Using VASP with PBE+D3(BJ), we calculated the outward shift of the neighbours and maximum shift of a host atom of 9 point defects in crystals that contain zirconium. The table summarizes the values.

```
crystal     crystal structure                                      defect  mean outward shift of neighbours (Å)  max. shift of a host atom (Å)
ZrHf2S6                   R-3         Zr-on-Hf antisite, cell of 36 atoms                                  0.02                           0.02
ZrTiSe2S2               P-3m1                 S vacancy, cell of 23 atoms                                  0.04                           0.04
ZrHfNbS6                 P3m1         Nb-on-Hf antisite, cell of 36 atoms                                 -0.04                           0.04
ZrHfTeS3                 P3m1   S vacancy (site 2 of 3), cell of 23 atoms                                  0.03                           0.04
Zr3HfSe6S2                 Pm  Se vacancy (site 2 of 6), cell of 23 atoms                                  0.04                           0.08
ZrNCl                    R-3m                 N vacancy, cell of 23 atoms                                  0.02                           0.11
ZrMoS4                   Pmma          S-on-Mo antisite, cell of 24 atoms                                  0.11                           0.30
ZrHfTe2Se2               P2/m                Hf vacancy, cell of 23 atoms                                  0.04                           0.35
ZrCl3                P6_3/mcm                Zr vacancy, cell of 23 atoms                                  0.05                           0.42
```

The maximum shift of a host atom and the outward shift of the neighbours mostly move in the same direction. A crystal with a larger maximum shift of a host atom usually also has a larger outward shift of the neighbours. Comparing the N vacancy in ZrNCl with the S vacancy in ZrTiSe2S2 shows an exception. The maximum shift of a host atom of the N vacancy in ZrNCl is larger (0.11 Å against 0.04 Å), while its outward shift of the neighbours is smaller (0.02 Å against 0.04 Å). The largest outward shift of the neighbours in the table belongs to the S-on-Mo antisite in ZrMoS4 (0.11 Å), and the smallest belongs to the Nb-on-Hf antisite in ZrHfNbS6 (-0.04 Å). The mean outward shift of the neighbours is 0.02 Å for the 5 crystals that contain hafnium, and 0.06 Å for all the others.